The data cover 14 crystals with the half-Heusler structure. Their mean nearest-neighbour distance and density were computed in UPET at the PET-OMat-S level. The mean atomic mass is not a result of the calculations. It follows from the formula.

| crystal | mean nearest-neighbour distance (Å) | mean atomic mass (u) | density (g/cm³) |
|---|---|---|---|
| VNiP | 2.359 | 47 | 5.776 |
| MnCoS | 2.359 | 49 | 5.992 |
| ZrCoP | 2.464 | 60 | 6.527 |
| TaCoSb | 2.585 | 121 | 11.284 |
| MnCuSb | 2.644 | 80 | 7.012 |
| LiCdP | 2.654 | 50 | 4.335 |
| LiMgAl | 2.723 | 19 | 1.556 |
| LiMgSb | 2.754 | 51 | 3.949 |
| InPtSn | 2.811 | 143 | 10.406 |
| ScPtBi | 2.828 | 150 | 10.711 |
| PbClF | 2.862 | 87 | 6.017 |
| LuPdBi | 2.883 | 163 | 11.041 |
| HoPtBi | 2.911 | 190 | 12.442 |
| LaPtSn | 2.985 | 151 | 9.181 |

The mean nearest-neighbour distance mostly rises with the mean atomic mass. Crystals with a higher mean atomic mass usually show a larger mean nearest-neighbour distance. ZrCoP and LiMgAl form an exception. The mean atomic mass of ZrCoP is 60 u, against 19 u for LiMgAl. The mean nearest-neighbour distance of ZrCoP is 2.464 Å, which is smaller than the 2.723 Å of LiMgAl.